## Fluorine vacancies in crystals that contain fluorine: outward shift of the neighbours, maximum shift of a host atom and maximum gap near the Fermi level

Below are 10 fluorine vacancies in crystals that contain fluorine with their outward shift of the neighbours, maximum shift of a host atom and maximum gap near the Fermi level. All values were calculated with PBEsol using VASP.

```
crystal,crystal structure,defect,mean outward shift of neighbours (Å),max. shift of a host atom (Å),max. gap near the Fermi level (eV)
YTeF,R-3m,"F vacancy, cell of 23 atoms",-0.3,0.6,0.2
Rb2CaZnF6,P4/mmm,"F vacancy (next to 1 Zn), cell of 29 atoms",-0.2,0.2,2.7
AlF3,R-3c,"F vacancy, cell of 31 atoms",0.0,0.1,4.9
MgF2,P4_2/mnm,"F vacancy, cell of 23 atoms",0.0,0.0,4.8
KMgF3,cubic perovskite,"F vacancy, cell of 34 atoms",0.0,0.0,5.1
Li2MnF4,Cmmm,"F vacancy (4-fold site), cell of 27 atoms",0.0,0.1,1.0
LiF,I4/mmm,"F vacancy, −1.6% biaxial strain in the (001) plane, cell of 31 atoms",0.0,0.0,5.9
BaBrF,P4/nmm,"F vacancy, cell of 23 atoms",0.0,0.0,3.6
Li2MnF6,P4_2/mnm,"F vacancy (site 1 of 2), cell of 35 atoms",0.2,0.4,0.8
Mg3CdF8,Pmmm,"F vacancy (site 2 of 4), cell of 35 atoms",0.3,0.4,4.1
```

Values of maximum gap near the Fermi level range from 0.2 eV for the F vacancy in YTeF to 5.9 eV for the F vacancy in LiF. On the whole, the maximum gap near the Fermi level falls as the maximum shift of a host atom rises. The F vacancy in AlF3 and the F vacancy in BaBrF run against this: the F vacancy in AlF3 has the larger maximum shift of a host atom (0.1 Å against 0.0 Å), yet its maximum gap near the Fermi level is larger, 4.9 eV against 3.6 eV. The 3 crystals that contain magnesium have a mean maximum gap near the Fermi level of 4.7 eV, against 2.7 eV for the others.